In this table you will find 6 crystals that contain gallium. I computed their effective hole mass, band gap and effective electron mass with RPBE, running PySCF. Before these calculations, the structures had been relaxed with another method, namely PBE. One column differs from the others: the mean atomic mass is given by the formula, not by the calculations.

| crystal | structure | mean atomic mass (u) | hole mass (mₑ) | band gap (eV) | electron mass (mₑ) |
|---|---|---|---|---|---|
| ScAl3Ga2N6 | P3m1 | 29.1 | 0.718 | 2.88 | 1.0 |
| YAl3Ga2N6 | P3m1 | 32.8 | 0.866 | 2.40 | 0.3 |
| Al3Ga2InN6 | P3m1 | 34.9 | 0.755 | 1.36 | 0.2 |
| YScGaN3 | P3m1 | 40.9 | 0.615 | 0.91 | 0.4 |
| GaP | wurtzite | 50.3 | 0.245 | 1.37 | 0.2 |
| Al6GaInB4As12 | P1 | 53.7 | 0.175 | 0.50 | 0.1 |

As a rough rule, the larger the effective hole mass, the lower the mean atomic mass, with some exceptions. I would point to YAl3Ga2N6 and ScAl3Ga2N6 as a case that goes against this. Although YAl3Ga2N6 has the larger effective hole mass (0.866 mₑ, compared with 0.718 mₑ), its mean atomic mass (32.8 u) is higher than that of ScAl3Ga2N6 (29.1 u). Of the crystals in the table, YAl3Ga2N6 has the largest effective hole mass (0.866 mₑ) and Al6GaInB4As12 the smallest (0.175 mₑ).